Calculated mean nearest-neighbour distance, density of states near the Fermi level and formation energy for crystals that contain gallium

Listed here are the mean nearest-neighbour distance, density of states near the Fermi level and formation energy of 11 crystals that contain gallium. All values were obtained from PBEsol calculations run in VASP 6.6.1.

| crystal | structure | mean nearest-neighbour distance (Å) | DOS within 0.2 eV of the Fermi level (states/eV per atom) | formation energy (eV/atom) |
|---|---|---|---|---|
| AlGaBi2 | P4/mmm | 3.19 | 0.55 | 0.1681 |
| GaIn3Te4 | Pmmm | 3.02 | 0.44 | -0.2628 |
| ScTiGa2 | Pmm2 | 2.77 | 1.11 | -0.3190 |
| LaGaInCo | Cmmm | 2.63 | 0.92 | -0.3843 |
| GaInSe3 | R32 | 2.61 | 0.13 | -0.4291 |
| LaGa2Co | Cmcm | 2.59 | 0.96 | -0.5070 |
| Ga2Pt | P4/mmm | 2.59 | 0.51 | -0.2984 |
| AlGaNi2Cu2Ru2 | P4mm | 2.48 | 1.00 | -0.1358 |
| AlGaInP3 | I4mm | 2.43 | 0.30 | -0.1286 |
| AlGa3As2N2 | P3m1 | 2.09 | 0.13 | -0.2455 |
| CsGaRe2O6 | P4/mmm | 1.99 | 0.58 | -1.3523 |

In terms of mean nearest-neighbour distance, AlGaBi2 comes out on top with 3.19 Å, and CsGaRe2O6 at the bottom with 1.99 Å. No clear relation between mean nearest-neighbour distance and formation energy is seen in this table.